We calculate the formation energy and volume per atom of 8 crystals of space group I-4 with SevenNet-l3i5+D3(BJ), using SevenNet 0.13.0, and collect the values in the table below. The mean atomic mass in the table is not a result of the calculations but follows from the formula.

```
crystal,formation energy (eV/atom),volume per atom (Å³),mean atomic mass (u)
MgIn2Te4,-0.4401,34.4,109.2
GaIn4Sb5,-0.0474,33.7,113.8
AlInCu2Se4,-0.4820,22.8,73.1
ScAsO4,-2.1326,22.4,30.6
TlCu2BSe4,-0.1158,20.9,82.3
AlInCu2S4,-0.7129,19.4,49.6
SiGe5N8,-0.3199,11.1,35.9
Zr2SiGeO8,-2.8440,10.3,34.3
```

On the whole, the mean atomic mass rises with the formation energy, with some exceptions. Compared with AlInCu2Se4, SiGe5N8 has a higher formation energy, -0.3199 eV/atom against -0.4820 eV/atom, but a mean atomic mass that is lower, 35.9 u against 73.1 u. The 4 crystals that contain indium have a mean formation energy of -0.4206 eV/atom, the others a mean of -1.3531 eV/atom. The formation energy ranges from -2.8440 eV/atom for Zr2SiGeO8 to -0.0474 eV/atom for GaIn4Sb5.